We calculated the lattice parameter c and volume per atom of 10 crystals of the WC type. The method was MS2, and the program was GPAW 26.7.0.

```
crystal  c (Å)  volume per atom (Å³)
TaAs      3.46                 17.01
TaP       3.32                 15.67
AgPd      4.64                 15.61
TiV       4.62                 15.34
MoP       3.19                 14.37
CuAg      4.35                 14.26
VS        3.09                 13.23
InN       2.91                 12.95
TaN       2.88                 10.67
MoN       2.84                 10.00
```

Crystals with a larger volume per atom mostly have a larger lattice parameter c as well. There are exceptions. Among the departures from this tendency is TaAs. Its volume per atom of 17.01 Å³ exceeds the 15.61 Å³ of AgPd, whereas its lattice parameter c (3.46 Å) is smaller than the 4.64 Å found for AgPd. In the series TaN 10.67 Å³, TaP 15.67 Å³, TaAs 17.01 Å³, one element moves down its group. The volume per atom rises at each step.